## Results for crystals with the Heusler structure: lattice parameter a and longitudinal speed of sound

Below are the calculated lattice parameter a and longitudinal speed of sound of 7 crystals with the Heusler structure. The calculations used PBEsol as implemented in GPAW.

```
crystal  a (Å)  longitudinal speed of sound (km/s)
ZrGaCo2  5.988                                5.80
Li2TiAl  6.159                                7.07
HfNi2Sn  6.199                                4.61
Lu2MgAl  7.101                                3.94
KGa2In   7.193                                3.00
KNa2Sb   7.674                                3.60
CsNa2Sb  7.985                                2.85
```

Among these crystals, CsNa2Sb has the largest lattice parameter a, 7.985 Å, and ZrGaCo2 has the smallest, 5.988 Å. Crystals with a higher longitudinal speed of sound tend to have a smaller lattice parameter a, though not in every case. The tendency does not hold for Li2TiAl and ZrGaCo2. Although the longitudinal speed of sound of Li2TiAl is higher (7.07 km/s compared with 5.80 km/s), its lattice parameter a of 6.159 Å is larger than the 5.988 Å of ZrGaCo2.